## Results for films that contain silicon: band gap, electron affinity and ionisation energy

The table lists band gap, electron affinity and ionisation energy for 14 films that contain silicon, calculated with PW91 in GPAW 26.7.0. Structural relaxation was carried out in advance with PBE, and the values were calculated for those structures.

```
crystal	crystal structure	film	band gap (eV)	electron affinity (eV)	ionisation energy (eV)
SiGeO4(100)	Cmmm	6.1 Å	3.1	5.2	8.238
SiO2(001)	P4_12_12	7.1 Å	3.9	4.0	7.897
Si15P2N18(0001)	–	7 Å, P at the surface	1.5	4.4	5.840
Si3N4(0001)	–	7 Å, N at the surface	1.9	3.9	5.815
MgSiN2(010)	Pna2_1	16.2 Å	3.0	2.5	5.516
Si15As2N18(0001)	–	7 Å, As at the surface	1.1	4.2	5.378
Cd2Si2As3P(11-20)	–	8 Å, P at the surface	0.4	4.5	4.941
Si5Sn(11-20)	P3m1	6.0 Å, H-capped	1.5	3.4	4.918
Si3Ge4SnPbC(010)	Cm	3.9 Å	0.6	4.2	4.821
CdSiAs2(11-20)	–	8 Å, As at the surface	0.3	4.5	4.815
SiSn(11-20)	R-3m	6.4 Å, H-capped	1.3	3.5	4.753
Si3Ge4C(11-20)	P3m1	7.6 Å	0.3	4.4	4.740
Cd2Si2SbAs3(11-20)	–	8 Å, Sb at the surface	0.2	4.3	4.584
SiGe(110)	zinc blende	7.9 Å, H-capped	1.4	3.2	4.560
```

In band gap, the table spans from Cd2Si2SbAs3(11-20), at 0.2 eV, up to SiO2(001), at 3.9 eV. On the whole, band gap and ionisation energy rise together in this table: where the band gap is larger, the ionisation energy is mostly higher too. A departure from this pattern is seen for SiGe(110) and Cd2Si2As3P(11-20). Their band gaps are 1.4 eV and 0.4 eV, so SiGe(110) has the larger band gap, but the ionisation energies are 4.560 eV and 4.941 eV, so the ionisation energy of SiGe(110) is lower. The same kind of deviation appears for MgSiN2(010) and Si15P2N18(0001). With 3.0 eV, MgSiN2(010) has the larger band gap of the two (against 1.5 eV for Si15P2N18(0001)), and yet its ionisation energy of 5.516 eV is lower than the value of 5.840 eV for Si15P2N18(0001). Separating the table into crystals that contain cadmium and those that do not gives mean band gaps of 0.3 eV for the 3 in the first group and 1.8 eV for the rest.